Results for crystals that contain zirconium: effective hole mass, Young's modulus and bulk modulus

I used VASP 6.6.1 with LDA to calculate the effective hole mass, Young's modulus and bulk modulus for 11 crystals that contain zirconium. The table gives the values I obtained.

```
crystal             structure  hole mass (mₑ)  Young's modulus (GPa)  bulk modulus (GPa)
ZrGeO4                   Cmmm             1.6                 288.54               237.8
Ba2ZrTiO6               Fm-3m             1.1                 279.74               184.4
ZrHfSiGeO8              I-4m2             2.7                 262.59               233.2
BaSrZr2O6               Fm-3m             1.2                 257.77               175.8
ZrHfNi2Sn2                R3m             0.6                 215.54               147.3
ZrSnO3       cubic perovskite             0.4                 209.38               181.0
Ca2ZrPbO6              P4/mmm             0.8                 185.08               160.8
ZrPtGe           half-Heusler             0.4                 175.10               167.2
MgZrInIr                F-43m             0.6                 146.31               151.5
Zr2TeSO2                 P2_1             0.6                 115.22               132.5
ZrTiSn2S2O4              I4mm             0.3                  94.19                97.2
```

As far as I can see, the Young's modulus tends to be higher where the effective hole mass is larger, with some exceptions. An example that breaks the pattern is MgZrInIr compared with ZrSnO3. Its effective hole mass (0.6 mₑ) is larger than that of ZrSnO3 (0.4 mₑ), and still its Young's modulus (146.31 GPa) is lower than the 209.38 GPa of ZrSnO3. The comparison of Ca2ZrPbO6 with ZrHfNi2Sn2 breaks the tendency too: Ca2ZrPbO6 has a larger effective hole mass, 0.8 mₑ rather than 0.6 mₑ, but a Young's modulus that is lower, 185.08 GPa rather than 215.54 GPa. At the top of the range for effective hole mass is ZrHfSiGeO8 with 2.7 mₑ, and at the bottom is ZrTiSn2S2O4 with 0.3 mₑ.